Computed distance to the site's neighbours and substitution energy for a set of carbon-doped crystals

We report the distance to the site's neighbours and substitution energy of 8 carbon-doped crystals. Every value results from a calculation with MACE-MPA-0 in MACE.

```
crystal     crystal structure                            defect  mean distance to neighbours (Å)  substitution energy (eV)
Zr4O                    Pm-3m         C-doped, cell of 35 atoms                           2.2744                     4.567
BN                   wurtzite         C-doped, cell of 72 atoms                           1.5543                     2.898
RhB                 NiAs type         C-doped, cell of 32 atoms                           2.2065                     2.263
SiGe                     R-3m         C-doped, cell of 28 atoms                           2.0590                     1.836
InN                  wurtzite         C-doped, cell of 36 atoms                           2.1716                     1.772
Al5AsP4                   R3m         C-doped, cell of 30 atoms                           2.0036                     1.712
Zr2HfTi2N5                 Cm         C-doped, cell of 30 atoms                           2.2384                     1.349
BAs                         –  C-doped, sheet, cell of 32 atoms                           1.5906                     0.384
```

The largest distance to the site's neighbours belongs to C-doped Zr4O (2.2744 Å) and the smallest distance to the site's neighbours to C-doped BN (1.5543 Å). No systematic connection between distance to the site's neighbours and substitution energy appears in these data. The 3 crystals that contain boron have a mean distance to the site's neighbours of 1.7838 Å, and the remaining ones a mean distance to the site's neighbours of 2.1494 Å.

The defects carry no charge, and we compute their energies with the pure elements as the reservoir for exchanged atoms.